Crystals that contain phosphorus compared by densities of states near the Fermi level

Values for densities of states near the Fermi level of 12 crystals that contain phosphorus come from PBE calculations run in FLEUR MaX-R8.1. The crystal structures used here were relaxed with PBEsol first. The mean atomic mass column is taken from the formula, not calculated.

| crystal | DOS within 0.2 eV of the Fermi level (states/eV per atom) | mean atomic mass (u) |
|---|---|---|
| GaInP2 (Pmmn) | 0.478 | 61.6 |
| Nb3P2C (R32) | 0.682 | 58.8 |
| Ga2SbP3 (I-4m2) | 0.408 | 59.0 |
| ZrPtSiP (P4/nmm) | 0.423 | 86.3 |
| Ta2NbP3 (P-6) | 0.391 | 91.3 |
| NbP (WC type) | 0.254 | 61.9 |
| ZrCu2P2 (P-3m1) | 0.141 | 56.1 |
| TaNbMoP3 (P3m1) | 0.380 | 77.1 |
| TaNb2P3 (P-6m2) | 0.203 | 76.6 |
| AlIn3P4 (Pmmm) | 0.315 | 61.9 |
| Cu3P (P6_3/mmc) | 0.076 | 55.4 |
| AlSb2AsP2 (I-4m2) | 0.249 | 67.9 |

I see no consistent link between the mean atomic mass and the density of states near the Fermi level in these data. With almost equal mean atomic mass (58.8 u and 59.0 u), Nb3P2C and Ga2SbP3 still differ clearly in density of states near the Fermi level (0.682 states/eV per atom and 0.408 states/eV per atom).